### Table of density and volume per atom for crystals of space group Pm

I used VASP with PBEsol to calculate the density and volume per atom of 10 crystals of space group Pm. The table collects the results. The mean atomic mass in the table is not a calculated result. It follows from the formula.

```
crystal       density (g/cm³)  volume per atom (Å³)  mean atomic mass (u)
Cs4Pb4BrCl11              4.6                  32.8                    92
Ni2Ir2Si3Ge              10.3                  13.3                    82
Ga4SbAs3                  5.4                  24.1                    78
Ga2In2As3N                5.8                  21.8                    76
Ni3PdSi2Sn2               8.0                  15.0                    72
TaNb2VC2N2                9.4                  10.4                    59
AlGa2As2N                 5.1                  18.1                    55
CoNiSiGe                  7.4                  12.3                    55
HfMoO5                    6.3                  13.4                    51
Zn3CdSn2O8                6.6                  12.1                    48
```

Of the crystals listed, Cs4Pb4BrCl11 has the largest volume per atom (32.8 Å³) and TaNb2VC2N2 the smallest volume per atom (10.4 Å³). I find that a larger volume per atom usually goes with a lower density here.

I note Ni2Ir2Si3Ge and Zn3CdSn2O8 as one departure from the rule. The volume per atom of Ni2Ir2Si3Ge (13.3 Å³) is larger than that of Zn3CdSn2O8 (12.1 Å³), and still its density, 10.3 g/cm³, is higher than 6.6 g/cm³. The mean atomic mass explains the result. For Ni2Ir2Si3Ge it is 82 u, for Zn3CdSn2O8 only 48 u, and this outweighs the larger volume per atom of Ni2Ir2Si3Ge, so Ni2Ir2Si3Ge is the denser of the two. In volume per atom, Ni2Ir2Si3Ge and HfMoO5 are almost equal, at 13.3 Å³ and 13.4 Å³. In density they are not, at 10.3 g/cm³ and 6.3 g/cm³.